**Table: formation energy and mean nearest-neighbour distance for crystals that contain silicon**

Below are 9 crystals that contain silicon. The formation energy and mean nearest-neighbour distance shown for them are LDA results from CP2K. Unlike the other columns, the mean atomic mass needs no calculation. The formula gives it.

| crystal | formation energy (eV/atom) | mean nearest-neighbour distance (Å) | mean atomic mass (u) |
|---|---|---|---|
| InSi (I-4m2) | 0.3833 | 2.744 | 71.45 |
| Si3GeSn2 (Cm) | 0.1018 | 2.422 | 65.72 |
| Si2Sn (P6/mmm) | 0.4632 | 2.614 | 58.29 |
| Si5Pb (P-1) | 0.1797 | 2.364 | 57.94 |
| Ni3Si2Ge (Pmm2) | -0.3691 | 2.288 | 50.81 |
| Mg8Si3Pb (Pm-3m) | -0.0898 | 2.767 | 40.49 |
| Si2GeSnO8 (P-4m2) | -2.2201 | 1.630 | 31.29 |
| Si5GeC4 (Imm2) | 0.0181 | 1.925 | 26.11 |
| Si3GeC4 (P3m1) | -0.0883 | 1.878 | 25.62 |

The mean atomic mass and the formation energy tend to rise together in this table. A crystal with a higher mean atomic mass will most often have a higher formation energy. A few may break the pattern. Here is a case that breaks the rule. Ni3Si2Ge has a mean atomic mass of 50.81 u, Si5GeC4 one of 26.11 u. So the mean atomic mass is higher for Ni3Si2Ge. Its formation energy is -0.3691 eV/atom, though, and that is lower than 0.0181 eV/atom for Si5GeC4.